Listed below are 7 sheets that contain bismuth with their minimum direct gap and layer spacing. All values were computed with PBE+D3(BJ) using VASP.

\begin{tabular}{lrrr}
\hline
crystal & form & minimum direct gap (eV) & layer spacing (Å) \\
\hline
NaBiCl4 & 2 layers & 2.93 & 5.810 \\
LiBiCl4 & 2 layers & 3.13 & 5.933 \\
Bi2Se3 & turned 180°, Se over Bi & 0.59 & 9.666 \\
ScBiTeSe2 & parallel, Te over Sc & 0.47 & 9.783 \\
BiAsTeSe2 & parallel, Te over Bi & 0.58 & 9.789 \\
Bi2Sb4Te7Se2 & 2 layers & 0.45 & 9.969 \\
Bi3SbTe6 & 2 layers & 0.53 & 10.147 \\
\hline
\end{tabular}

- Crystals with a larger layer spacing tend to have a smaller minimum direct gap.
- An exception is LiBiCl4. With a larger layer spacing than NaBiCl4 (5.933 Å and 5.810 Å), it has the larger minimum direct gap (3.13 eV and 2.93 eV).
- Averaged over the 4 crystals that contain tellurium, the minimum direct gap is 0.51 eV. The remaining crystals average 2.22 eV.
- At the two ends of the range in minimum direct gap stand LiBiCl4, with 3.13 eV, and Bi2Sb4Te7Se2, with 0.45 eV.